**Computed formation energy, Fermi velocity and volume per atom of selected crystals that contain copper**

Table contents: formation energy, Fermi velocity and volume per atom of 10 crystals that contain copper, from r2SCAN+rVV10 calculations performed with the unnamed plane-wave code.

```
crystal   structure  formation energy (eV/atom)  mean Fermi velocity (×10⁵ m/s)  volume per atom (Å³)
TiAlCuPt      F-43m                      −0.766                             2.7                  14.2
TiAlCuIr      F-43m                      −0.711                             3.0                  13.8
NiCu2Pt      P4/mmm                      −0.063                             3.1                  12.1
CuRh        WC type                       0.095                             3.8                  12.8
CoCu      CsCl type                       0.307                             3.8                  11.0
InNiCu2      P4/mmm                      −0.026                             6.3                  13.2
InCuPd2      P4/mmm                      −0.439                             6.8                  15.0
InNi2Cu      I4/mmm                      −0.074                             6.9                  12.7
NiCuAgSn       Pmmm                       0.053                             7.3                  14.7
AlCuPd2      P4/mmm                      −0.624                             7.4                  13.4
```

The Fermi velocity of AlCuPd2, 7.4 ×10⁵ m/s, is the maximum of the set. The minimum, 2.7 ×10⁵ m/s, belongs to TiAlCuPt. Within this table, formation energy does not follow Fermi velocity in any evident way.